### Calculated bulk modulus and shear modulus for crystals of three elements

The table below lists 13 crystals of three elements with their bulk modulus and shear modulus, all of them calculated with rev-vdW-DF2 in VASP 6.6.1.

| crystal | bulk modulus (GPa) | shear modulus (GPa) |
|---|---|---|
| CsLiSe (P4/nmm) | 21.73 | 13 |
| Hg2SeS (P2_1/m) | 21.22 | 10 |
| ZrSO (P3m1) | 62.87 | 33 |
| HgSnS2 (R3m) | 34.05 | 8 |
| ZrMo2O8 (P-3m1) | 30.82 | 8 |
| ZnPbO2 (P4mm) | 42.05 | 15 |
| HfSeS (P-3m1) | 36.20 | 26 |
| NbTeSe (P6_3mc) | 40.67 | 20 |
| ScNiSb (half-Heusler) | 107.93 | 68 |
| B3PN2 (R32) | 58.09 | 41 |
| SiGe3S8 (I-42m) | 33.23 | 18 |
| Si3SnO6 (R3) | 54.23 | 27 |
| B3SbN2 (R32) | 52.85 | 29 |

The shear modulus and the bulk modulus go the same way on the whole, in that the higher the one, the higher the other, as a rule rather than without fail. The tendency does not hold for every pair. CsLiSe has the higher shear modulus (13 GPa against 8 GPa for HgSnS2), yet its bulk modulus of 21.73 GPa is lower than that of HgSnS2, at 34.05 GPa. Of all the crystals here, the bulk modulus is highest for ScNiSb (107.93 GPa) and lowest for Hg2SeS (21.22 GPa). The mean bulk modulus is 29.96 GPa for the 4 crystals that contain selenium and 52.90 GPa for all the rest.